The table lists surface energy and minimum direct gap for 8 films that contain cadmium. All values were calculated with PBEsol in VASP.

<table>
<tr><th>crystal</th><th>crystal structure</th><th>film</th><th>surface energy (J/m²)</th><th>minimum direct gap (eV)</th></tr>
<tr><td>ZnCdHgTe3(11-20)</td><td>P3m1</td><td>4.5 Å</td><td>0.194</td><td>1.8</td></tr>
<tr><td>Be2CdHgS4(11-20)</td><td>P3m1</td><td>9.3 Å</td><td>0.093</td><td>1.6</td></tr>
<tr><td>HgCdTe2(100)</td><td>Pmn2_1</td><td>6.9 Å</td><td>0.200</td><td>1.4</td></tr>
<tr><td>ZnCdHgSe3(11-20)</td><td>P3m1</td><td>10.5 Å</td><td>0.262</td><td>1.0</td></tr>
<tr><td>CdSiCS(11-20)</td><td>P3m1</td><td>8.3 Å</td><td>0.508</td><td>0.9</td></tr>
<tr><td>Cd4HgTe4Se(010)</td><td>Imm2</td><td>11.4 Å</td><td>0.293</td><td>0.8</td></tr>
<tr><td>Cd2Hg3Te3Se2(100)</td><td>Imm2</td><td>9.0 Å</td><td>0.207</td><td>0.7</td></tr>
<tr><td>CdO(110)</td><td>zinc blende</td><td>10.8 Å</td><td>0.813</td><td>0.4</td></tr>
</table>

Mostly, the minimum direct gap is smaller in crystals whose surface energy is higher. CdSiCS(11-20) and Cd2Hg3Te3Se2(100) go against this. CdSiCS(11-20) has the higher surface energy (0.508 J/m² against 0.207 J/m²), yet its minimum direct gap is larger: 0.9 eV against 0.7 eV. ZnCdHgTe3(11-20) has the largest minimum direct gap in the table, 1.8 eV. CdO(110) has the smallest, 0.4 eV.